**Volume per atom and density across crystals that contain iodine**

For 7 crystals that contain iodine I calculated the volume per atom and density with PBE0, using VASP 6.6.1, and collected the results in the table below. Only the mean atomic mass is not a result of the calculations, since it is just the formula weight divided by the number of atoms.

```
crystal	structure	mean atomic mass (u)	volume per atom (Å³)	density (g/cm³)
KI	zinc blende	83.0	62.38	2.21
CsI	P6_3/mmc	129.9	73.63	2.93
KI	rock salt	83.0	45.85	3.01
NaI	rock salt	74.9	33.81	3.68
NaI	CsCl type	74.9	32.98	3.77
CsI	CsCl type	129.9	48.95	4.41
Cs2SnI6	Fm-3m	127.3	46.12	4.58
```

The volume per atom ranges from 32.98 Å³ for NaI (CsCl type) up to 73.63 Å³ for CsI (P6_3/mmc). Looking down the columns, crystals with a larger volume per atom usually also show a higher mean atomic mass. For KI (zinc blende) and Cs2SnI6, the volume per atom is 62.38 Å³ and 46.12 Å³, and the mean atomic mass is 83.0 u and 127.3 u. Here the crystal with the larger volume per atom has the lower mean atomic mass, against the tendency.